## Minimum direct gap and ionisation energy across films with (11-20) faces that contain germanium

The table below lists the minimum direct gap and ionisation energy of 6 films with (11-20) faces that contain germanium, calculated with rSCAN in GPAW. All calculations start from structures that had already been relaxed with PBEsol.

| crystal | crystal structure | film | minimum direct gap (eV) | ionisation energy (eV) |
|---|---|---|---|---|
| SiGe(11-20) | R-3m | 7.9 Å, H-capped | 1.4 | 4.787 |
| Si2Ge(11-20) | P3m1 | 7.8 Å, H-capped | 1.5 | 4.841 |
| GeTe(11-20) | R3m | 10.4 Å | 0.7 | 4.878 |
| Ge3Sn(11-20) | P3m1 | 6.2 Å, H-capped | 2.2 | 5.197 |
| Ge(11-20) | P6_3/mmc | 6.0 Å, H-capped | 2.6 | 5.204 |
| BeGeAs2(11-20) | P3m1 | 9.5 Å | 0.8 | 5.359 |

The highest ionisation energy belongs to BeGeAs2(11-20), and the lowest to SiGe(11-20). The minimum direct gap and the ionisation energy vary largely independently of each other across the table.